# The density of states near the Fermi level and mean nearest-neighbour distance of crystals of space group Cm that contain arsenic

For this report I calculated the density of states near the Fermi level and mean nearest-neighbour distance of 14 crystals of space group Cm that contain arsenic, using r2SCAN in VASP, and the results are gathered in the table below. The mean atomic mass in the table is not a calculated result, as it follows directly from the chemical formula.

| crystal | DOS within 0.2 eV of the Fermi level (states/eV per atom) | mean nearest-neighbour distance (Å) | mean atomic mass (u) |
|---|---|---|---|
| AlB3AsN3 | 0.059 | 1.59 | 22 |
| Al4AsN3 | 0.026 | 1.97 | 28 |
| AlGa3InAs4N | 0.018 | 2.28 | 66 |
| MoAsP | 0.265 | 2.46 | 67 |
| Ga3SbAs2P2 | 0.046 | 2.42 | 68 |
| GaInAsN | 0.058 | 2.15 | 68 |
| AlIn4As3N2 | 0.093 | 2.29 | 74 |
| WMoAsP3 | 0.165 | 2.31 | 75 |
| TaNb3AsP3 | 0.122 | 2.54 | 78 |
| NbMoAs4 | 0.463 | 2.59 | 81 |
| WMoAs2P2 | 0.168 | 2.35 | 82 |
| TaNbAs2 | 0.502 | 2.62 | 106 |
| TaNb3Bi2As2 | 0.258 | 2.68 | 128 |
| TaNbBiAs | 0.233 | 2.67 | 139 |

Broadly speaking, the density of states near the Fermi level and the mean nearest-neighbour distance rise together, though there are some exceptions. AlB3AsN3 and AlGa3InAs4N are a case where the tendency fails, since AlB3AsN3 has the higher density of states near the Fermi level (0.059 states/eV per atom compared with 0.018 states/eV per atom) but a mean nearest-neighbour distance that is smaller (1.59 Å compared with 2.28 Å). Looking at the density of states near the Fermi level, the two ends of the range are TaNbAs2 at 0.502 states/eV per atom and AlGa3InAs4N at 0.018 states/eV per atom.

Whether each of these crystals can be made is not something this type of calculation can show, and some of them exist only on paper.